We calculated the ionisation energy, minimum direct gap and surface energy of 19 films with (10-10) faces with PBE. The calculations were run in Quantum ESPRESSO. The results are in the table.

```
crystal,crystal structure,film,ionisation energy (eV),minimum direct gap (eV),surface energy (J/m²)
Na2LiF3(10-10),P-3m1,5.5 Å,7.49,5.757,0.5
K2TiF6(10-10),P-3m1,5.0 Å,7.18,4.757,0.2
LiI(10-10),wurtzite,15.8 Å,6.57,4.358,0.1
ZnS(10-10),wurtzite,10.0 Å,6.02,2.246,0.4
Mg3Cd3Te2SeS3(10-10),P31m,6.5 Å,5.92,2.148,0.3
ScAl2Ga3N6(10-10),P31m,14.6 Å,5.91,2.234,1.9
MgTe(10-10),wurtzite,16.0 Å,5.81,2.396,0.3
CsCdBr3(10-10),P6_3/mmc,6.8 Å,5.81,3.193,0.1
V2Tl4O7(10-10),P-3m1,5.3 Å,5.80,2.652,0.2
CdS(10-10),P6_3mc,3.6 Å,5.76,1.813,0.3
AlInSe3(10-10),R32,5.9 Å,5.60,1.196,0.1
K2PtF6(10-10),P-3m1,5.1 Å,5.56,2.420,0.2
Al2GaB3P3N3(10-10),P31m,4.8 Å,5.42,1.558,1.3
CuCl(10-10),wurtzite,13.3 Å,5.34,1.131,-0.1
CsInI2(10-10),P-3m1,4.5 Å,5.08,2.305,0.1
GaInBiI(10-10),P6_3mc,13.2 Å,4.80,0.343,0.1
AlN(10-10),P6_3/mmc,8.6 Å,4.77,1.762,1.8
Sc2GaN3(10-10),P-3m1,8.2 Å,4.25,0.949,2.6
Sc2AlN3(10-10),P-3m1,8.1 Å,3.92,0.856,2.9
```

The ionisation energy and the minimum direct gap tend to rise together. A crystal with a higher ionisation energy usually has a larger minimum direct gap too. Compare Mg3Cd3Te2SeS3(10-10) with K2PtF6(10-10). The ionisation energy is higher for Mg3Cd3Te2SeS3(10-10) (5.92 eV) than for K2PtF6(10-10) (5.56 eV). But the minimum direct gap of Mg3Cd3Te2SeS3(10-10) (2.148 eV) is smaller than that of K2PtF6(10-10) (2.420 eV).